We calculated the densities of states near the Fermi level of 14 crystals that contain niobium with r2SCAN, using GPAW. The results are collected in the table. The structures used here had been relaxed beforehand with PBEsol. The mean atomic mass was not a result of the calculations. It follows from the formula.

```
crystal     structure  mean atomic mass (u)  DOS within 0.2 eV of the Fermi level (states/eV per atom)
MgNb3           Fm-3m                 75.76                                                        1.0
NbInS2          P-6m2                 67.96                                                        0.3
NbN           WC type                 53.46                                                        0.1
NbRu             R-3m                 96.99                                                        1.2
NbH2         fluorite                 31.64                                                        0.3
TaNbC2         P4/mmm                 74.47                                                        0.3
TaNbW2           P4mm                160.38                                                        0.6
MgNb3      Cu3Au type                 75.76                                                        1.3
Ta2NbC3          Immm                 81.81                                                        0.3
Nb3Al2Mo3         R32                 77.57                                                        0.9
Li2NbOsS6         R-3                 48.94                                                        0.7
MgNb3           Pm-3n                 75.76                                                        1.3
Nb2WMo2          C2/m                112.31                                                        0.5
TaNbGa6          C2/m                 86.52                                                        0.1
```

The density of states near the Fermi level did not follow the mean atomic mass in any clear way here. The mean atomic mass hardly separated MgNb3 (Fm-3m) (75.76 u) from TaNbC2 (74.47 u). The density of states near the Fermi level did: 1.0 states/eV per atom for MgNb3 (Fm-3m), 0.3 states/eV per atom for TaNbC2. The mean density of states near the Fermi level was 1.2 states/eV per atom among the 3 crystals that contain magnesium and 0.5 states/eV per atom among the rest.